# Computed shear modulus, volume per atom and bulk modulus for crystals of space group P3m1

Below are 15 crystals of space group P3m1 with their shear modulus, volume per atom and bulk modulus, calculated with MACE-MPA-0 using MACE.

| crystal | shear modulus (GPa) | volume per atom (Å³) | bulk modulus (GPa) |
|---|---|---|---|
| ZrTaNb2N4 | 170.39 | 11.114 | 325.8 |
| TiTa2Co8W | 73.41 | 12.504 | 212.0 |
| Al3CoRh | 71.97 | 14.717 | 140.8 |
| Zr3Al2MoN2 | 70.50 | 15.674 | 137.3 |
| ScGa4InN6 | 56.62 | 12.807 | 126.9 |
| AlGa3SbP3 | 34.33 | 23.093 | 68.4 |
| VFe2N3 | 28.96 | 9.890 | 105.3 |
| Al2InAs3 | 27.52 | 25.204 | 67.2 |
| Zn3HgO4 | 21.51 | 13.715 | 107.8 |
| GaIn2Sb3 | 19.48 | 34.011 | 43.2 |
| YCuTeO | 17.87 | 21.432 | 61.4 |
| Mg8TeSe3S4 | 16.47 | 26.009 | 49.3 |
| ZnCd2Se3 | 15.18 | 27.971 | 43.6 |
| BeCd5Se3S3 | 14.95 | 25.956 | 49.1 |
| Al2GaSbAs2N2 | 13.22 | 18.671 | 80.2 |

The volume per atom is largest for GaIn2Sb3 (34.011 Å³) and smallest for VFe2N3 (9.890 Å³). On the whole, the volume per atom drops as the bulk modulus rises, though not in every case.

Compare Al3CoRh and VFe2N3. The bulk modulus is 140.8 GPa for Al3CoRh and 105.3 GPa for VFe2N3, so Al3CoRh has the higher bulk modulus. Still, its volume per atom of 14.717 Å³ is larger than the 9.890 Å³ of VFe2N3. The mean volume per atom is 26.645 Å³ among the 3 crystals that contain selenium and 17.736 Å³ among the others.